# Formation energy, density and mean nearest-neighbour distance across crystals of three elements

Here is a table of 9 crystals of three elements with their formation energy, density and mean nearest-neighbour distance, all calculated with r2SCAN+D3(BJ) in the unnamed code.

| crystal | structure | formation energy (eV/atom) | density (g/cm³) | mean nearest-neighbour distance (Å) |
|---|---|---|---|---|
| SiGeO4 | P6_3mc | -2.30 | 2.446 | 1.62 |
| Te6H2C7 | P-1 | 0.63 | 4.518 | 1.58 |
| PaRbF6 | Cmme | -3.78 | 4.679 | 2.27 |
| TiTeS | Cm | -1.08 | 4.819 | 2.54 |
| Ge3As2P | C2/m | -0.04 | 4.862 | 2.39 |
| TaVO5 | P-1 | -2.74 | 6.759 | 1.79 |
| WSeS | P-6m2 | -0.80 | 8.504 | 2.46 |
| Ta2Al5Pt | P4/mmm | -0.32 | 9.209 | 2.72 |
| SrOs4Sb12 | Im-3 | -0.22 | 9.425 | 2.69 |

The highest density in the table belongs to SrOs4Sb12 (9.425 g/cm³), and the lowest to SiGeO4 (2.446 g/cm³). The mean nearest-neighbour distance and the density broadly move together here. A larger mean nearest-neighbour distance usually means a higher density, though not in every case. An example that does not fit is TiTeS against TaVO5: 2.54 Å against 1.79 Å in mean nearest-neighbour distance, but 4.819 g/cm³ against 6.759 g/cm³ in density, so the density of TiTeS is lower.